Calculations with PET-MAD-S 1.6 in UPET gave the elastic constant C44, volume per atom and density shown here. The table contains 18 crystals of space group P4/mmm.

| crystal | C44 (GPa) | volume per atom (Å³) | density (g/cm³) |
|---|---|---|---|
| NaLiCl2 | 16.66 | 19.6 | 2.133 |
| RbN3 | 2.96 | 19.6 | 2.695 |
| CsMg4AsN2 | 7.34 | 19.9 | 3.468 |
| Na2TiCrO6 | 76.75 | 10.6 | 3.781 |
| CsRbF2 | 8.35 | 24.9 | 4.267 |
| Li4PbSe2I2 | 11.23 | 27.8 | 4.293 |
| MgZn3Sb2S | 21.79 | 23.8 | 4.947 |
| ZnSnSeS | 20.94 | 21.7 | 5.638 |
| ZrTiN2 | 109.58 | 11.0 | 6.308 |
| Ba2VInO6 | 84.96 | 13.6 | 6.550 |
| Ba2ZrPbO6 | 76.52 | 15.3 | 7.239 |
| La2MgInAg4 | 4.91 | 23.5 | 7.504 |
| LiPb | 11.33 | 22.3 | 7.982 |
| ZrHfB2 | 81.06 | 14.4 | 8.383 |
| VGaPb2O6 | 106.90 | 11.7 | 8.951 |
| NbMo5 | 81.10 | 16.1 | 9.835 |
| Lu6ZnSnC2 | 64.92 | 20.7 | 10.072 |
| NbRu2Mo | 37.38 | 15.2 | 10.681 |

ZrTiN2 has the highest elastic constant C44, with 109.58 GPa. RbN3 has the lowest, with 2.96 GPa. The elastic constant C44 mostly falls as the volume per atom rises. Crystals with a larger volume per atom usually show a lower elastic constant C44. MgZn3Sb2S and RbN3 form an exception. The volume per atom of MgZn3Sb2S is 23.8 Å³, against 19.6 Å³ for RbN3. The elastic constant C44 of MgZn3Sb2S is 21.79 GPa, which is higher than the 2.96 GPa of RbN3. For the 4 crystals that contain oxygen, the elastic constant C44 averages 86.28 GPa. For all others it averages 34.25 GPa.